Crystals of space group Pm-3m: density of states near the Fermi level, mean nearest-neighbour distance and density

The table lists density of states near the Fermi level, mean nearest-neighbour distance and density for 10 crystals of space group Pm-3m. All values were calculated with BEEF-vdW in VASP 6.6.1. It is not shown by calculations of this kind that all these crystals can be made. Some have only been described on paper.

```
crystal	DOS within 0.2 eV of the Fermi level (states/eV per atom)	mean nearest-neighbour distance (Å)	density (g/cm³)
Ba3InO	0.98	3.00	5.279
Sr3InO	0.89	2.85	4.482
Ca3InO	0.67	2.67	3.485
Y3InO	0.63	2.60	5.972
Zr4C3N	0.21	2.34	6.699
Hf4C3N	0.18	2.31	12.857
HfNb3CN3	0.49	2.23	9.506
HfTa3CN3	0.41	2.23	14.473
HfTi3CN3	0.37	2.18	7.535
Ti4C3N	0.23	2.16	4.998
```

The mean nearest-neighbour distance ranges from 2.16 Å for Ti4C3N to 3.00 Å for Ba3InO. A larger mean nearest-neighbour distance mostly goes with a higher density of states near the Fermi level here. Compare Hf4C3N (mean nearest-neighbour distance 2.31 Å, density of states near the Fermi level 0.18 states/eV per atom) with HfTi3CN3 (mean nearest-neighbour distance 2.18 Å, density of states near the Fermi level 0.37 states/eV per atom). Hf4C3N has the larger mean nearest-neighbour distance, yet the lower density of states near the Fermi level. No monotonic trend in mean nearest-neighbour distance is found down the group: Ti4C3N 2.16 Å, Zr4C3N 2.34 Å, Hf4C3N 2.31 Å.